### Data set of band gap and surface energy for films that contain arsenic

Here you will find calculated values of the band gap and surface energy for 10 films that contain arsenic. The calculations were done with PBEsol in the unnamed code.

| crystal | crystal structure | film | band gap (eV) | surface energy (J/m²) |
|---|---|---|---|---|
| Nb2AsP(010) | Imm2 | 11.9 Å | 0.000 | 2.77 |
| TaNbAsP(010) | Imm2 | 8.5 Å | 0.000 | 2.83 |
| CuAsS(001) | Pnma | 8.0 Å | 0.000 | 1.09 |
| Ga5AsP3N(100) | Imm2 | 5.6 Å | 0.000 | 0.90 |
| FeAsSe(100) | P2_1/c | 10.7 Å | 0.191 | 1.16 |
| CdPbAsP(010) | Cc | 12.9 Å | 0.234 | 0.52 |
| In2BAs3(100) | Imm2 | 7.8 Å | 0.487 | 0.43 |
| Ga3In2As5(100) | I-4m2 | 8.2 Å | 0.864 | 0.61 |
| Ga3AsN2(010) | Cmc2_1 | 8.9 Å | 1.226 | 1.06 |
| GaInSbAs(11-20) | R3m | 4.3 Å | 1.313 | 0.35 |

- Looking at the surface energy and the band gap side by side, one tends to fall as the other rises.
- Ga3AsN2(010) and CdPbAsP(010) go against this tendency. The surface energy of Ga3AsN2(010) (1.06 J/m²) is higher than that of CdPbAsP(010) (0.52 J/m²), yet its band gap (1.226 eV) is larger than the band gap of CdPbAsP(010) (0.234 eV).
- Likewise, FeAsSe(100) has a higher surface energy than Ga5AsP3N(100) (1.16 J/m² and 0.90 J/m²), yet the band gap of FeAsSe(100) (0.191 eV) is larger than the band gap of Ga5AsP3N(100) (0.000 eV).
- The mean surface energy is 0.46 J/m² for the 3 crystals that contain indium and 1.48 J/m² for all the others.